For 10 sheets that contain bromine, we calculated band gap and ionisation energy with HSE06 as implemented in VASP, and the results are collected below. The geometries come from an earlier relaxation with PBEsol.

\begin{tabular}{lrr}
\hline
crystal & band gap (eV) & ionisation energy (eV) \\
\hline
Mg3Br5Cl & 6.195 & 8.19 \\
CdBr2 & 4.644 & 8.01 \\
HgBr2 & 3.327 & 7.77 \\
LiBiBr4 & 3.317 & 7.58 \\
CrFeBr6 & 2.458 & 7.53 \\
AgBr & 3.088 & 7.22 \\
NiBr2 & 3.324 & 7.18 \\
LiSbBr4 & 2.758 & 7.09 \\
GeBr2 & 3.150 & 6.93 \\
Pb2BrN & 1.541 & 6.13 \\
\hline
\end{tabular}

- There is a clear tendency in the table for a larger band gap to come with a higher ionisation energy.
- The tendency does not hold for GeBr2 and CrFeBr6. The band gap is 3.150 eV for GeBr2 and 2.458 eV for CrFeBr6, while the ionisation energy is 6.93 eV and 7.53 eV respectively, so the ionisation energy of GeBr2 is lower.
- Looking at the ionisation energy, Mg3Br5Cl sits at the top with 8.19 eV, while Pb2BrN is at the bottom with 6.13 eV.